Calculated formation energy, volume per atom and minimum direct gap for crystals that contain tantalum

In this exercise we look at 11 crystals that contain tantalum. Their formation energy, volume per atom and minimum direct gap were calculated with PBE, using VASP 6.6.1, and are listed in the table.

| crystal | formation energy (eV/atom) | volume per atom (Å³) | minimum direct gap (eV) |
|---|---|---|---|
| La3TaO7 (Cmmm) | -3.3816 | 15.579 | 3.709 |
| TaAlO4 (I4_1/a) | -2.8735 | 9.836 | 3.591 |
| ScTaO4 (Cmc2_1) | -3.0814 | 13.096 | 3.441 |
| Y2TaPO8 (Cm) | -2.8645 | 11.848 | 3.311 |
| Cs4TaBiF12 (P-3m1) | -2.9294 | 23.658 | 2.825 |
| Na2TaNbO6 (P4mm) | -2.5910 | 12.675 | 2.527 |
| TaNbAg2O6 (C2/c) | -1.9589 | 14.637 | 2.209 |
| Ca4TaNbAl2O12 (I4/mmm) | -2.9733 | 11.841 | 1.384 |
| TaGaC2 (P6_3mc) | 0.2585 | 13.810 | 1.124 |
| TaTlO4 (Cmc2_1) | -1.9146 | 14.367 | 0.993 |
| Li5TaSe5 (C2/m) | -1.0038 | 21.566 | 0.568 |

- On the whole, the formation energy is lower where the minimum direct gap is larger.
- The tendency does not hold for Y2TaPO8 and Ca4TaNbAl2O12: Y2TaPO8 has the larger minimum direct gap, 3.311 eV against 1.384 eV, but a higher formation energy, -2.8645 eV/atom against -2.9733 eV/atom.
- At the top of the range of formation energy is TaGaC2 with 0.2585 eV/atom. At the bottom is La3TaO7 with -3.3816 eV/atom.

Since PBE usually gives volumes slightly larger than measured, the densities it gives are slightly too low.